The following table lists 8 crystals that contain hafnium together with their band gaps, values that were obtained from optB88-vdW calculations carried out in VASP. The crystal structures used in these calculations had previously been relaxed with PBEsol. The mean atomic mass requires no calculation, since it is fixed by the chemical formula alone.

| crystal | structure | mean atomic mass (u) | band gap (eV) |
|---|---|---|---|
| HfSiO4 | P-3m1 | 45.1 | 3.67 |
| CsRbHfF6 | P3m1 | 56.8 | 7.42 |
| Sr2ZrHfO6 | P4/mmm | 54.1 | 3.56 |
| Zr5HfN6 | P-6m2 | 59.9 | 0.00 |
| HfMoP | P-62m | 101.8 | 0.00 |
| Hf2SeS3 | Imm2 | 88.7 | 0.27 |
| KSrHfBiO6 | F-43m | 61.0 | 1.53 |
| ZrHfC2 | R-3m | 73.4 | 0.00 |

Broadly speaking, the mean atomic mass falls as the band gap rises in this set, so that crystals with a larger band gap mostly show a lower mean atomic mass. The comparison between Hf2SeS3 and Zr5HfN6 does not fit this picture. The band gap of Hf2SeS3 is 0.27 eV, larger than the 0.00 eV of Zr5HfN6, but the mean atomic mass of Hf2SeS3 is higher, at 88.7 u compared with 59.9 u.

These results say nothing about whether each crystal can be made in practice, and some of the structures considered are purely hypothetical.